I have now computed maximum shift of a host atom and density of states near the Fermi level for 10 zirconium vacancies with r2SCAN, running VASP, and the results are collected in the following table.

| crystal | crystal structure | defect | max. shift of a host atom (Å) | DOS within 0.4 eV of the Fermi level (states/eV per atom) |
|---|---|---|---|---|
| Zr6CN5 | P-3m1 | Zr vacancy (site 3 of 3), cell of 35 atoms | 0.105 | 0.26 |
| Zr2Hf2C3N | R-3m | Zr vacancy, cell of 31 atoms | 0.094 | 0.24 |
| Zr2AlC | P6_3/mmc | Zr vacancy, cell of 31 atoms | 0.202 | 0.48 |
| ZrRuP | P-62m | Zr vacancy, cell of 26 atoms | 0.388 | 0.44 |
| ZrTa4C5 | R-3m | Zr vacancy, cell of 39 atoms | 0.088 | 0.26 |
| ZrTiNO | R3m | Zr vacancy, cell of 27 atoms | 0.173 | 0.35 |
| ZrFe2 | cubic Laves | Zr vacancy, cell of 23 atoms | 0.287 | 0.64 |
| ZrNbF6 | Fm-3m | Zr vacancy, cell of 31 atoms | 0.222 | 0.44 |
| ZrTiN2 | P-6m2 | Zr vacancy, cell of 35 atoms | 0.081 | 0.30 |
| Zr3CN2 | I4/mmm | Zr vacancy (next to 1 C and 5 N), cell of 29 atoms | 0.146 | 0.22 |

- On the whole, a larger maximum shift of a host atom is mostly found in the crystals whose density of states near the Fermi level is higher.
- The trend fails for the Zr vacancy in ZrTiN2 and the Zr vacancy in Zr3CN2. The Zr vacancy in ZrTiN2 leads in density of states near the Fermi level, 0.30 states/eV per atom to 0.22 states/eV per atom, and yet its maximum shift of a host atom of 0.081 Å is smaller than the 0.146 Å of the Zr vacancy in Zr3CN2.
- The maximum shift of a host atom ranges from 0.081 Å for the Zr vacancy in ZrTiN2 to 0.388 Å for the Zr vacancy in ZrRuP.